The values in this table were calculated, not taken from elsewhere: refractive index at 193 nm, onset of strong absorption and median optical transition energy for 11 crystals that contain tantalum, from r2SCAN (shifted to the HSE06 gap) runs in VASP 6.6.1.

| crystal | refractive index at 193 nm | onset of absorption above 10 per μm (eV) | median optical transition energy (eV) |
|---|---|---|---|
| BaTa2Bi2O9 (I4/mmm) | 2.9 | 4.9 | 7.97 |
| Li2TaBiO6 (R3) | 2.7 | 3.6 | 7.52 |
| TaAlPb2O6 (P4/mmm) | 2.5 | 4.4 | 7.34 |
| CaTa2Bi2O9 (I4/mmm) | 2.9 | 5.0 | 7.96 |
| LaTaSn2O6 (Fm-3m) | 1.9 | 3.4 | 5.61 |
| Ba2TaBiO6 (R-3) | 2.6 | 4.2 | 7.98 |
| TaInSn2O6 (Fm-3m) | 2.3 | 3.4 | 6.24 |
| TaNbAl2O8 (P2) | 2.8 | 5.3 | 10.26 |
| TaNbIn2O8 (P2) | 2.8 | 5.4 | 9.25 |
| Ta2ZnO6 (P4_2/mnm) | 2.6 | 4.9 | 8.65 |
| Sc2TaNbO8 (P2) | 3.0 | 5.6 | 9.25 |

There was a general tendency for a higher median optical transition energy to go with a higher onset of strong absorption. One exception was Ba2TaBiO6: its median optical transition energy was higher than that of CaTa2Bi2O9 (7.98 eV against 7.96 eV), yet its onset of strong absorption was lower (4.2 eV against 5.0 eV). Taking only the 3 crystals that contain niobium, I got a mean onset of strong absorption of 5.4 eV. The others gave a mean of 4.2 eV.